This table holds calculated formation energy and density of states near the Fermi level for 9 crystals of space group Fmmm. The method was PBE, and the program Quantum ESPRESSO 7.5. Unlike the other columns, the mean atomic mass was not calculated but derived from the formula.

| crystal | formation energy (eV/atom) | DOS within 0.2 eV of the Fermi level (states/eV per atom) | mean atomic mass (u) |
|---|---|---|---|
| GeSn | 0.1482 | 0.401 | 96 |
| TiW6 | -0.0200 | 0.618 | 164 |
| Ta2W3 | -0.0405 | 0.594 | 183 |
| TaMo6 | -0.0419 | 0.529 | 108 |
| TiMo4 | -0.0523 | 0.824 | 86 |
| MnFeB | -0.3298 | 0.955 | 41 |
| CaCo2CO | -0.3908 | 0.474 | 37 |
| SrCo2CO | -0.4265 | 0.464 | 47 |
| BaCo2CO | -0.4558 | 0.475 | 57 |

In this table the density of states near the Fermi level and the mean atomic mass show no clear relation.